## Worked example: the electron affinity, ionisation energy and band gap of films with (110) faces

In this example we consider 9 films with (110) faces. For each of them the electron affinity, ionisation energy and band gap were calculated at the HSE06 level using VASP, and the results are collected in the following table. The geometry of each crystal was fixed in advance by a relaxation with r2SCAN.

| crystal | crystal structure | film | electron affinity (eV) | ionisation energy (eV) | band gap (eV) |
|---|---|---|---|---|---|
| SnPbTe2(110) | P4/mmm | 9.5 Å | 3.7 | 4.387 | 0.722 |
| YAuSn(110) | half-Heusler | 4.7 Å | 3.2 | 3.924 | 0.714 |
| LaVO4(110) | I4_1/amd | 7.9 Å | 3.7 | 8.114 | 4.421 |
| InAs(110) | zinc blende | 8.6 Å | 3.8 | 5.293 | 1.472 |
| V2Zn2O7(110) | C2/m | 15.1 Å | 4.9 | 8.522 | 3.662 |
| InCuSe2(110) | I-42d | 6.1 Å | 4.2 | 5.834 | 1.596 |
| Ag2O3(110) | Fdd2 | 16.2 Å | 6.1 | 7.027 | 0.897 |
| AlP(110) | zinc blende | 13.5 Å | 4.4 | 6.181 | 1.800 |
| TiRhAs(110) | half-Heusler | 4.1 Å | 3.5 | 4.434 | 0.954 |

There is a general tendency for the ionisation energy to be higher where the band gap is larger. Not every crystal fits this picture. For InAs(110) the band gap is 1.472 eV, which is larger than the 0.897 eV of Ag2O3(110), but for Ag2O3(110) the ionisation energy is 7.027 eV, and that of InAs(110), 5.293 eV, is lower. If we separate the 3 crystals that contain oxygen from the rest, we find an average band gap of 2.993 eV for this group and 1.210 eV for the remaining crystals.